**Crystals that contain gold: density of states near the Fermi level and formation energy**

The density of states near the Fermi level and formation energy given here for 13 crystals that contain gold are computed values. They come from PBEsol calculations carried out with Quantum ESPRESSO. Unlike the other columns, the mean atomic mass is not computed. It is fixed by the composition.

\begin{tabular}{lrrrr}
\hline
crystal & structure & DOS within 0.2 eV of the Fermi level (states/eV per atom) & formation energy (eV/atom) & mean atomic mass (u) \\
\hline
Y3Au2 & P4/mbm & 1.2 & -0.719 & 132 \\
Au3Se2 & P-42\_1m & 0.7 & 0.155 & 150 \\
Nb3Au2 & I4/mmm & 0.7 & -0.190 & 135 \\
In4CuAu & I422 & 0.4 & -0.097 & 120 \\
LiAu2F6 & P321 & 0.4 & -1.267 & 57 \\
Cd2CuAuSi2 & F222 & 0.4 & 0.157 & 90 \\
Au5Br4F & I4/mmm & 0.3 & 0.077 & 132 \\
Cu3AuSn4 & P2/m & 0.3 & -0.103 & 108 \\
In4Ag3Au & P3m1 & 0.3 & 0.003 & 122 \\
Li2Au5 & C2/m & 0.3 & -0.265 & 143 \\
Ag2AuSn & Heusler & 0.3 & -0.007 & 133 \\
CuAgAuSn & F-43m & 0.2 & 0.023 & 122 \\
GaAuTeSe & R3m & 0.2 & -0.166 & 118 \\
\hline
\end{tabular}

No clear trend links the formation energy to the density of states near the Fermi level here. The formation energy of Cd2CuAuSi2 is the highest in this set, at 0.157 eV/atom. At the other end, LiAu2F6 has a formation energy of -1.267 eV/atom.